Density of states near the Fermi level and mean nearest-neighbour distance of crystals of space group P6_3/mmc

We calculated the density of states near the Fermi level and mean nearest-neighbour distance of 6 crystals of space group P6_3/mmc with r2SCAN, using the unnamed code, and list them in the table. The mean atomic mass needs no calculation of the crystal, since it follows from the formula alone.

| crystal | mean atomic mass (u) | DOS within 0.2 eV of the Fermi level (states/eV per atom) | mean nearest-neighbour distance (Å) |
|---|---|---|---|
| SrIn2 | 106 | 0.100 | 3.118 |
| InSiB | 51 | 0.226 | 2.400 |
| Cu2Sn3 | 97 | 0.382 | 2.648 |
| Nb2SbC | 80 | 0.511 | 2.400 |
| LaGaAu | 135 | 0.747 | 2.869 |
| Co3Si | 51 | 0.906 | 2.411 |

Crystals with a larger mean nearest-neighbour distance tend to have a higher mean atomic mass as well. Co3Si and Nb2SbC provide a counterexample. The mean nearest-neighbour distance of Co3Si is larger (2.411 Å against 2.400 Å), but the mean atomic mass of Co3Si is lower (51 u against 80 u).